Below are 15 crystals that contain oxygen, each with its volume per atom and band gap as calculated with PBEsol in Quantum ESPRESSO 7.5.

```json
[
  {"crystal": "LiAg7O4", "structure": "C2/m", "volume per atom (Å³)": 16.59, "band gap (eV)": 0.5},
  {"crystal": "SrGaCO2", "structure": "P4/mmm", "volume per atom (Å³)": 12.69, "band gap (eV)": 0.0},
  {"crystal": "ZrTiSnPb3O9", "structure": "Pm", "volume per atom (Å³)": 13.56, "band gap (eV)": 2.6},
  {"crystal": "TiGeO4", "structure": "I-4m2", "volume per atom (Å³)": 11.06, "band gap (eV)": 2.5},
  {"crystal": "Hf2TiGeO8", "structure": "P2", "volume per atom (Å³)": 12.42, "band gap (eV)": 3.1},
  {"crystal": "NbVSb2O10", "structure": "Pm", "volume per atom (Å³)": 14.65, "band gap (eV)": 0.9},
  {"crystal": "Ga2O3", "structure": "R-3c", "volume per atom (Å³)": 9.69, "band gap (eV)": 2.7},
  {"crystal": "BaRu2PbO6", "structure": "P4/mmm", "volume per atom (Å³)": 12.41, "band gap (eV)": 0.0},
  {"crystal": "Na2H3CO4F", "structure": "P2_1/m", "volume per atom (Å³)": 9.82, "band gap (eV)": 5.1},
  {"crystal": "SiP2O7", "structure": "P6_3/m", "volume per atom (Å³)": 11.72, "band gap (eV)": 6.1},
  {"crystal": "Fe2PO5", "structure": "I4_1/amd", "volume per atom (Å³)": 11.10, "band gap (eV)": 0.0},
  {"crystal": "LiAl10CuO16", "structure": "P2/m", "volume per atom (Å³)": 9.10, "band gap (eV)": 0.5},
  {"crystal": "Y6TaNbO14", "structure": "C2/m", "volume per atom (Å³)": 12.94, "band gap (eV)": 3.0},
  {"crystal": "LaScO3", "structure": "I4/mcm", "volume per atom (Å³)": 12.94, "band gap (eV)": 3.2},
  {"crystal": "Li2NbSbO6", "structure": "R3", "volume per atom (Å³)": 11.25, "band gap (eV)": 3.0}
]
```

The volume per atom ranges from 9.10 Å³ for LiAl10CuO16 up to 16.59 Å³ for LiAg7O4. Knowing the volume per atom of a crystal in this table tells us little about its band gap. The volume per atom of Hf2TiGeO8 is 12.42 Å³, that of BaRu2PbO6 12.41 Å³, close to each other. Yet the band gap is 3.1 eV for Hf2TiGeO8 and 0.0 eV for BaRu2PbO6.